## Results for sheets that contain selenium: mean nearest-neighbour distance, effective electron mass and effective hole mass

The table below lists the mean nearest-neighbour distance, effective electron mass and effective hole mass of 13 sheets that contain selenium. All values were calculated with r2SCAN+D3(BJ) in the unnamed plane-wave code.

| crystal | form | mean nearest-neighbour distance (Å) | electron mass (mₑ) | hole mass (mₑ) |
|---|---|---|---|---|
| ScSiSe3 | 4 layers | 2.366 | 0.61 | 4.695 |
| AsSe2 | single layer | 2.370 | 0.81 | 0.430 |
| Al2Se5 | 2 layers | 2.410 | 0.29 | 0.751 |
| W2MoSeS5 | 2 layers | 2.414 | 0.38 | 1.022 |
| WMoSe2S2 | single layer | 2.444 | 0.42 | 0.493 |
| Ga2TeSe | single layer | 2.497 | 0.17 | 0.204 |
| Hg3AsSe3SI | 3 layers | 2.510 | 0.26 | 0.519 |
| In2SeS | single layer | 2.583 | 0.23 | 3.903 |
| MoTeSe | single layer | 2.598 | 0.58 | 0.761 |
| InSe | 3 layers | 2.665 | 0.16 | 3.096 |
| Zr2HfSe6 | 3 layers | 2.673 | 0.41 | 0.204 |
| BiSbTeSe2 | single layer | 2.929 | 0.12 | 0.489 |
| Bi2Sb2Te5Se | 3 layers | 3.025 | 0.11 | 0.839 |

The largest effective electron mass in the table belongs to AsSe2 (0.81 mₑ), and the smallest belongs to Bi2Sb2Te5Se (0.11 mₑ). In most cases, a larger effective electron mass goes together with a smaller mean nearest-neighbour distance. Comparing Zr2HfSe6 with Ga2TeSe shows an exception. The effective electron mass of Zr2HfSe6 is larger (0.41 mₑ against 0.17 mₑ), while its mean nearest-neighbour distance is larger (2.673 Å against 2.497 Å). MoTeSe and Al2Se5 likewise go against the tendency. With an effective electron mass of 0.58 mₑ, MoTeSe is above Al2Se5 at 0.29 mₑ. Even so, the mean nearest-neighbour distance of MoTeSe is larger: 2.598 Å against 2.410 Å.